The table lists 15 films that contain titanium. For each one it gives the electron affinity, surface energy and ionisation energy. All values were calculated with PBEsol in VASP 6.6.1.

| crystal | crystal structure | film | electron affinity (eV) | surface energy (J/m²) | ionisation energy (eV) |
|---|---|---|---|---|---|
| SrCaTi2O6(100) | I-42m | 8.1 Å | 3.75 | 1.1 | 6.21 |
| Li2TiO3(010) | C2/c | 8.6 Å | 4.31 | 2.1 | 6.46 |
| TiCu4S4(001) | I-42m | 10.5 Å | 4.76 | 0.3 | 5.62 |
| TiSnO4(100) | I-4m2 | 5.8 Å | 4.29 | 0.8 | 6.44 |
| TiPtGe(110) | half-Heusler | 4.2 Å | 4.26 | 2.0 | 4.31 |
| TiWO4(001) | P2_1/c | 9.8 Å | 4.70 | 1.0 | 4.81 |
| HfTiO4(100) | I-4m2 | 3.9 Å | 3.53 | 0.7 | 7.23 |
| TiO2(010) | Pbcn | 11.0 Å | 4.51 | 1.0 | 7.15 |
| KTiSe2(11-20) | R3m | 7.5 Å | 2.31 | 0.3 | 2.33 |
| TiSiC2(11-20) | P6_3mc | 7.9 Å | 3.48 | 2.0 | 4.38 |
| TiAg4S4(100) | I-42m | 5.9 Å | 4.55 | 0.5 | 5.86 |
| BaSrTiSnO6(100) | I-4 | 8.5 Å | 3.76 | 1.1 | 6.05 |
| TiWO5(100) | Pmn2_1 | 7.6 Å | 4.87 | 0.6 | 6.98 |
| ZrTiO4(100) | C2/m | 5.1 Å | 3.64 | 1.2 | 5.95 |
| TiGeO4(010) | Cmmm | 9.6 Å | 6.74 | 1.1 | 7.48 |

Surface energy and electron affinity seem unrelated in this set of crystals. Neither follows the other in a clear way.